Calculated bulk modulus, Young's modulus and linear thermal expansion coefficient at 300 K are given for 14 crystals that contain silicon, using PBEsol as implemented in VASP.

```
crystal                bulk modulus (GPa)  Young's modulus (GPa)  linear thermal expansion at 300 K (×10⁻⁶/K)
Mg8Si3Sn (Pm-3m)                    53.04                   93.8                                         14.6
NbSi2 (P6_422)                     187.79                  354.9                                          6.9
SiSn7 (P-43m)                       45.18                   61.8                                          4.8
Mg2SiGeO6 (R3)                     189.20                  279.9                                          7.0
SrLaCu4Si4 (Cmmm)                  106.37                  164.2                                         12.0
ZrPdSi (half-Heusler)              152.72                  164.2                                          7.0
Hf3SiO8 (Immm)                     232.74                  281.2                                          4.3
PtRhSi (half-Heusler)              236.01                  229.0                                          6.9
MoSiAs (P4/nmm)                    177.70                  230.1                                         10.0
Si3C (P-3m1)                       110.21                  160.1                                         -2.4
Cu2SiO3 (Cmc2_1)                    66.37                   50.9                                          8.4
SiO2 (rutile)                      294.17                  511.8                                          4.1
Mo6SiGe (Pm-3)                     263.34                  343.1                                          6.0
SiSe2 (P4_12_12)                    22.07                   39.6                                         17.0
```

A higher Young's modulus mostly goes with a higher bulk modulus, though not in every case. Compared with PtRhSi, NbSi2 has a higher Young's modulus (354.9 GPa versus 229.0 GPa) and yet a lower bulk modulus (187.79 GPa versus 236.01 GPa). Among all entries, SiO2 has the highest Young's modulus at 511.8 GPa, while SiSe2 has the lowest at 39.6 GPa.